Take 17 crystals that contain caesium. Their minimum direct gaps, as listed below, were obtained from PBE calculations in SIESTA. Before these calculations, the crystal structures had been relaxed. The method for that was PBEsol. The mean atomic mass needs no calculation of this kind. You can read it off the formula.

| crystal | minimum direct gap (eV) | mean atomic mass (u) |
|---|---|---|
| Cs4PdPt (R-3m) | 0.94 | 139 |
| Cs2Pb2I3Br3 (Pmmm) | 1.16 | 130 |
| Cs2PbS3 (Cmcm) | 0.55 | 95 |
| CsLuS2 (R-3m) | 2.63 | 93 |
| Cs2NbCuSe4 (Fddd) | 2.08 | 92 |
| Cs3Rb3IBr2Cl3 (Cmm2) | 4.50 | 87 |
| Cs2PbO3 (Cmcm) | 1.60 | 87 |
| CsLaO2 (P6_3/mmc) | 2.97 | 76 |
| CsInO2 (P6_3/mmc) | 2.15 | 70 |
| CsYO2 (P6_3/mmc) | 3.11 | 63 |
| Cs2PdF6 (Fm-3m) | 2.37 | 54 |
| Cs2NaInF6 (Fm-3m) | 5.55 | 52 |
| Cs2NiF6 (Fm-3m) | 1.79 | 49 |
| Cs2NaGaF6 (Fm-3m) | 6.16 | 47 |
| Cs2NaScF6 (Fm-3m) | 6.99 | 45 |
| CsCNO (Pnma) | 4.69 | 44 |
| CsAlSiO4 (Pna2_1) | 4.75 | 36 |

In the table, Cs2NaScF6 has the largest minimum direct gap. That value is 6.99 eV. At the other end sits Cs2PbS3, with 0.55 eV. The minimum direct gap and the mean atomic mass tend to go opposite ways. A larger minimum direct gap usually comes with a lower mean atomic mass. There can be exceptions.

Compare Cs3Rb3IBr2Cl3 with Cs2NiF6. The minimum direct gap is 4.50 eV for Cs3Rb3IBr2Cl3 and 1.79 eV for Cs2NiF6. The mean atomic mass is 87 u for Cs3Rb3IBr2Cl3 and 49 u for Cs2NiF6. So here the trend breaks, since the mean atomic mass of Cs3Rb3IBr2Cl3 is higher. Group the crystals. The 3 that contain sodium have a mean minimum direct gap of 6.23 eV. The remaining ones have a mean of 2.52 eV.